Table entries give the Debye temperature and minimum optical phonon frequency for 12 crystals of space group P3m1. These values come from SevenNet-0 calculations carried out in SevenNet 0.13.0.

| crystal | elastic Debye temperature (K) | min. optical phonon at Γ (cm⁻¹) |
|---|---|---|
| AlCoNi | 428.18 | 135.83 |
| MnCo9PtRu | 333.42 | 72.11 |
| MnFe2Pt | 299.66 | 45.22 |
| Al3NiRhIr | 234.45 | 91.31 |
| Al2Ga3InP6 | 338.31 | 40.06 |
| TaNb3CN3 | 257.26 | 29.92 |
| CoNiPd | 353.11 | 73.32 |
| ZnCd2HgSe4 | 165.36 | 23.77 |
| TiCrC | 569.03 | 235.19 |
| Zr2Cr2SiC3 | 543.00 | 60.64 |
| ZnCd3Te2Se2 | 153.58 | 23.68 |
| SiC | 935.34 | 162.56 |

In general, the Debye temperature rises with the minimum optical phonon frequency, though not in every case. The tendency does not hold for Al3NiRhIr and Al2Ga3InP6: Al3NiRhIr has the higher minimum optical phonon frequency, 91.31 cm⁻¹ against 40.06 cm⁻¹, but a lower Debye temperature, 234.45 K against 338.31 K. CoNiPd and Zr2Cr2SiC3 likewise do not follow the tendency. With 73.32 cm⁻¹, CoNiPd has a higher minimum optical phonon frequency than Zr2Cr2SiC3, which reaches 60.64 cm⁻¹. The Debye temperature of CoNiPd is nonetheless lower, at 353.11 K against 543.00 K. The Debye temperature ranges from 153.58 K for ZnCd3Te2Se2 to 935.34 K for SiC.